The table below lists change in volume per atom and distance to the site's neighbours for 8 sulfur-doped crystals, all calculated with r2SCAN in VASP 6.6.1.

| crystal | crystal structure | defect | change in volume (%) | mean distance to neighbours (Å) |
|---|---|---|---|---|
| Li2CN2 | I4/mmm | S-doped, cell of 45 atoms | 4.13 | 1.62 |
| Sc3AlN4 | Cmmm | S-doped, cell of 32 atoms | 3.41 | 2.39 |
| Ga2In3N5 | R3m | S-doped, cell of 30 atoms | 4.27 | 2.48 |
| PbO2 | Pa-3 | S-doped, cell of 48 atoms | 1.75 | 2.54 |
| GaInSb2 | P3m1 | S-doped, cell of 36 atoms | -0.94 | 2.61 |
| In4As3P | R3m | S-doped, cell of 32 atoms | 0.52 | 2.66 |
| Tl5Te3 | I4/mcm | S-doped, cell of 32 atoms | 0.01 | 3.47 |
| K3Bi | P6_3/mmc | S-doped, cell of 24 atoms | -1.42 | 3.83 |

The largest distance to the site's neighbours in the table belongs to S-doped K3Bi at 3.83 Å, and the smallest to S-doped Li2CN2 at 1.62 Å. There is a tendency for distance to the site's neighbours and change in volume per atom to move in opposite directions: where the distance to the site's neighbours is larger, the change in volume per atom is usually smaller. Compare S-doped Ga2In3N5 with S-doped Li2CN2: S-doped Ga2In3N5 has the larger distance to the site's neighbours, 2.48 Å against 1.62 Å, while its change in volume per atom of 4.27 % is larger than the 4.13 % of S-doped Li2CN2.